Computed mean nearest-neighbour distance, density and density of states near the Fermi level of crystals that contain selenium

Using VASP with rev-vdW-DF2, the mean nearest-neighbour distance, density and density of states near the Fermi level were calculated for 12 crystals that contain selenium, and the table below presents them side by side. Mean atomic mass is included for comparison, but it comes from the formula and not from the calculations.

| crystal | structure | mean atomic mass (u) | mean nearest-neighbour distance (Å) | density (g/cm³) | DOS within 0.2 eV of the Fermi level (states/eV per atom) |
|---|---|---|---|---|---|
| Se2C | CdI2 type | 56.7 | 2.266 | 5.6 | 0.6 |
| SiSeBr2 | C2/m | 66.7 | 2.357 | 4.2 | 0.2 |
| Zn2CrSe4 | P-42m | 71.2 | 2.381 | 4.6 | 0.3 |
| Ga2TeSe2 | R3m | 85.0 | 2.644 | 5.9 | 0.3 |
| Te3SeC | Cm | 94.8 | 2.423 | 6.1 | 0.3 |
| TaMoSnSe6 | P3m1 | 96.6 | 2.629 | 7.1 | 0.4 |
| ZrTaSe4 | P-3m1 | 98.0 | 2.651 | 7.0 | 0.4 |
| TaInSe4 | P-6m2 | 101.9 | 2.689 | 7.1 | 0.8 |
| HfTaNbSe6 | P3m1 | 102.9 | 2.629 | 7.6 | 0.5 |
| ZrHfTeSe3 | P3m1 | 105.7 | 2.719 | 6.7 | 0.2 |
| Cr2PtTe4Se2 | P3m1 | 107.5 | 2.622 | 7.5 | 0.4 |
| HfMoTe2Se2 | P2/m | 114.6 | 2.660 | 7.8 | 0.7 |

The density ranges from 4.2 g/cm³ for SiSeBr2 up to 7.8 g/cm³ for HfMoTe2Se2, so these two crystals mark the lowest and the highest density in the table. A general trend links the two properties, in that a higher density usually comes with a higher mean atomic mass. A counterexample is provided by TaMoSnSe6, whose density of 7.1 g/cm³ is higher than the 6.7 g/cm³ of ZrHfTeSe3, while its mean atomic mass (96.6 u) is nevertheless lower than the 105.7 u of ZrHfTeSe3. Density is the mean atomic mass divided by the volume per atom, and this explains why ZrHfTeSe3 is less dense than TaMoSnSe6 despite its heavier atoms. Those atoms take up more room, 26.18 Å³ as opposed to 22.69 Å³, and the larger volume outweighs the higher mass. Averaged over the 3 crystals that contain hafnium, the density comes to 7.4 g/cm³. The remaining crystals give a mean of 6.1 g/cm³. It should be kept in mind that such calculations say nothing about whether every one of these crystals can be made. Some of them are known only on paper.